# Calculated minimum optical phonon frequency, maximum zone-centre phonon frequency without LO shift and lattice parameter a of crystals of space group P6_222 that contain silicon

The minimum optical phonon frequency, maximum zone-centre phonon frequency without LO shift and lattice parameter a given here for 7 crystals of space group P6_222 that contain silicon are calculated values, obtained with PET-OMAD-S in UPET.

| crystal | min. optical phonon at Γ (cm⁻¹) | max. phonon at Γ, no LO shift (cm⁻¹) | a (Å) |
|---|---|---|---|
| SrPt2Si | 38 | 467.40 | 6.17 |
| TaSi2 | 116 | 395.78 | 4.76 |
| WSi2 | 140 | 408.04 | 4.58 |
| NbSi2 | 149 | 376.48 | 4.77 |
| VSi2 | 165 | 422.91 | 4.52 |
| MoSi2 | 184 | 402.92 | 4.57 |
| CrSi2 | 192 | 467.03 | 4.37 |

As a rule, crystals whose minimum optical phonon frequency is higher have a smaller lattice parameter a. One departure is seen for NbSi2, whose minimum optical phonon frequency of 149 cm⁻¹ is higher than the 116 cm⁻¹ of TaSi2, while its lattice parameter a of 4.77 Å is larger than the 4.76 Å of TaSi2. In the series CrSi2 4.37 Å, MoSi2 4.57 Å, WSi2 4.58 Å, one element is replaced by the next one down its group, and the lattice parameter a rises at each step.